### Crystals of space group P3m1: c-axis lattice thermal conductivity at 300 K, maximum zone-centre phonon frequency without LO shift and minimum optical phonon frequency

This table holds 9 crystals of space group P3m1. For each one it gives the c-axis lattice thermal conductivity at 300 K, maximum zone-centre phonon frequency without LO shift and minimum optical phonon frequency, as calculated with r2SCAN in the unnamed code.

```
crystal     c-axis lattice thermal conductivity at 300 K (W/(m K))  max. phonon at Γ, no LO shift (cm⁻¹)  min. optical phonon at Γ (cm⁻¹)
Cd3HgSe4                                                         1                                192.33                            21.45
Mg2ZnCdS4                                                        6                                399.44                            40.82
Zn3CdSeS3                                                        8                                338.16                            40.22
Al2In4As5P                                                      13                                424.68                            31.70
Al6SbAs3P2                                                      18                                449.08                            43.93
Ga3SbAsP                                                        19                                351.23                            50.34
Al2GaInP4                                                       23                                448.57                            56.86
AlIn3P4                                                         29                                430.99                            47.58
Al5GaP6                                                         32                                486.83                            60.79
```

Of all crystals here, Al5GaP6 has the highest minimum optical phonon frequency. Its value is 60.79 cm⁻¹. The lowest minimum optical phonon frequency belongs to Cd3HgSe4, with 21.45 cm⁻¹. In most cases, a crystal with a higher minimum optical phonon frequency also has a higher c-axis lattice thermal conductivity at 300 K. This is a tendency, not a law. Compare Mg2ZnCdS4 and Al2In4As5P: minimum optical phonon frequency 40.82 cm⁻¹ and 31.70 cm⁻¹, c-axis lattice thermal conductivity at 300 K 6 W/(m K) and 13 W/(m K). Here the crystal with the higher minimum optical phonon frequency has the lower c-axis lattice thermal conductivity at 300 K, against the trend. The mean minimum optical phonon frequency is 56.00 cm⁻¹ for the 3 crystals that contain gallium, and 37.62 cm⁻¹ for the rest.